Crystals of space group C222: Debye temperature, shear modulus and lattice parameter c

The numbers in this table are calculated, not measured: Debye temperature, shear modulus and lattice parameter c for 7 crystals of space group C222, from PET-OMat-S+D3(BJ) runs in UPET 0.3.1.

\begin{tabular}{lrrr}
\hline
crystal & elastic Debye temperature (K) & shear modulus (GPa) & c (Å) \\
\hline
Al5InP6 & 470.6 & 44 & 5.525 \\
AlGa2In2P5 & 364.0 & 39 & 5.611 \\
Ga2InSb3 & 217.1 & 23 & 6.277 \\
Al3SbAs2 & 338.4 & 35 & 5.841 \\
Al5InAs6 & 347.8 & 37 & 5.742 \\
In4CuAgAs2Te4 & 185.4 & 18 & 6.260 \\
WMo2Si6 & 615.2 & 148 & 6.528 \\
\hline
\end{tabular}

If you sort the table by shear modulus, the Debye temperature column ends up sorted as well, without a single exception. Of all crystals in the table, WMo2Si6 has the highest shear modulus (148 GPa) and In4CuAgAs2Te4 the lowest shear modulus (18 GPa).